Results for films that contain aluminium: mean nearest-neighbour distance, electron affinity, ionisation energy and band gap

For 8 films that contain aluminium, the mean nearest-neighbour distance, electron affinity, ionisation energy and band gap were calculated with PBEsol in the unnamed plane-wave code. The values are collected in the following table.

| crystal | crystal structure | film | mean nearest-neighbour distance (Å) | electron affinity (eV) | ionisation energy (eV) | band gap (eV) |
|---|---|---|---|---|---|---|
| ScAlIn2N4(010) | Cm | 8.5 Å | 1.9677 | 3.719 | 4.915 | 1.196 |
| Al3GaP2N2(11-20) | P3m1 | 3.5 Å | 1.9833 | 3.286 | 5.854 | 2.568 |
| ZnAlPS(11-20) | – | 13 Å, P at the surface | 2.3010 | 4.147 | 5.836 | 1.688 |
| Al3AsP2(010) | Imm2 | 17.6 Å | 2.3667 | 4.623 | 5.505 | 0.882 |
| AlInP2(11-20) | P3m1 | 6.0 Å | 2.3859 | 4.506 | 5.607 | 1.101 |
| Al4SbAsP2(11-20) | R3m | 8.0 Å | 2.3941 | 4.371 | 5.209 | 0.838 |
| AlIn2P3(11-20) | P3m1 | 6.1 Å | 2.4328 | 4.822 | 5.433 | 0.611 |
| AlGa4Sb5(11-20) | R3m | 4.3 Å | 2.6066 | 3.870 | 4.889 | 1.019 |

Of all entries, AlGa4Sb5(11-20) shows the largest mean nearest-neighbour distance and ScAlIn2N4(010) the smallest, with values of 2.6066 Å and 1.9677 Å. The table shows a tendency for the band gap to be smaller in crystals whose mean nearest-neighbour distance is larger.

AlGa4Sb5(11-20) and Al4SbAsP2(11-20) run against this tendency. AlGa4Sb5(11-20) has the larger mean nearest-neighbour distance of the two (2.6066 Å and 2.3941 Å), while its band gap is larger (1.019 eV and 0.838 eV). ScAlIn2N4(010) and Al3GaP2N2(11-20) differ little in mean nearest-neighbour distance (1.9677 Å and 1.9833 Å) but markedly in band gap (1.196 eV and 2.568 eV).